Calculated maximum shift of a host atom and outward shift of the neighbours for point defects in crystals that contain tantalum

Here we compare 10 point defects in crystals that contain tantalum. We calculate their maximum shift of a host atom and outward shift of the neighbours with r2SCAN, using VASP.

| crystal | crystal structure | defect | max. shift of a host atom (Å) | mean outward shift of neighbours (Å) |
|---|---|---|---|---|
| HfTa3C4 | Pm-3m | Ta-on-Hf antisite, cell of 32 atoms | 0.02 | −0.02 |
| TiTa3Al2C2 | P3m1 | Al-on-Ta antisite (site 1 of 3), cell of 32 atoms | 0.05 | 0.00 |
| TaNb3P4 | Cm | Nb vacancy (site 1 of 3), cell of 23 atoms | 0.07 | −0.01 |
| TaNbC2 | P4/mmm | Nb vacancy, cell of 31 atoms | 0.07 | 0.01 |
| Zr3TaC4 | R-3m | Zr vacancy (site 1 of 2), cell of 31 atoms | 0.09 | 0.09 |
| Rb3TaO8 | I-42m | Rb vacancy (12-fold site), cell of 23 atoms | 0.12 | 0.05 |
| TaVC2 | P4/mmm | V vacancy, cell of 31 atoms | 0.14 | 0.05 |
| HfTaC2 | P4/mmm | C vacancy (next to 4 Hf and 2 Ta), cell of 31 atoms | 0.14 | 0.08 |
| TaNb3Al4O16 | Immm | Nb-on-Al antisite (site 2 of 2), cell of 24 atoms | 0.18 | 0.04 |
| TaC | P6_3mc | Ta vacancy (site 2 of 2), cell of 31 atoms | 0.61 | 0.22 |

Where the maximum shift of a host atom is larger, the outward shift of the neighbours tends to be larger too. The tendency fails for the Nb-on-Al antisite in TaNb3Al4O16 against the Zr vacancy in Zr3TaC4: the maximum shift of a host atom of the Nb-on-Al antisite in TaNb3Al4O16 is larger (0.18 Å versus 0.09 Å), and still its outward shift of the neighbours is smaller (0.04 Å versus 0.09 Å). The Ta vacancy in TaC has the largest outward shift of the neighbours in the table, 0.22 Å, and the Ta-on-Hf antisite in HfTa3C4 has the smallest outward shift of the neighbours, −0.02 Å.